# Comparing crystals of two elements by density, band gap, volume per atom and formation energy

In this example, the unnamed code and r2SCAN+rVV10 were used to calculate the density, band gap, volume per atom and formation energy for 10 crystals of two elements, and the results are collected in the table below.

```
crystal           density (g/cm³)  band gap (eV)  volume per atom (Å³)  formation energy (eV/atom)
V3Ni2 (I4/mmm)               7.59            0.0                  11.8                     −0.1582
TaIr5 (C2/m)                21.71            0.0                  14.6                     −0.3840
PbSe (Cmcm)                  8.36            1.2                  28.4                     −0.6425
Nb2Ni (I4/mcm)               8.76            0.0                  15.5                     −0.1730
In2Ni (P4/mmm)               8.30            0.0                  19.2                     −0.1348
ZrO2 (fluorite)              6.25            3.9                  10.9                     −3.7622
MoTe2 (P-6m2)                7.32            0.9                  26.6                     −0.2943
TiO2 (rutile)                4.28            2.2                  10.3                     −3.3770
Mn2N (P-31m)                 6.94            0.0                   9.9                     −0.4359
PbSe (rock salt)             8.21            0.6                  28.9                     −0.6767
```

Next, compare band gap and formation energy. In this table, a larger band gap usually goes along with a lower formation energy. Looking closely, MoTe2 and Mn2N do not fit the pattern. The band gap is 0.9 eV for MoTe2 and 0.0 eV for Mn2N, while the formation energy is −0.2943 eV/atom for MoTe2 and −0.4359 eV/atom for Mn2N, so the formation energy of MoTe2 is higher. Splitting the table into two groups helps. Those that contain nickel, 3 crystals in all, average 0.0 eV in band gap, compared with 1.3 eV for the rest.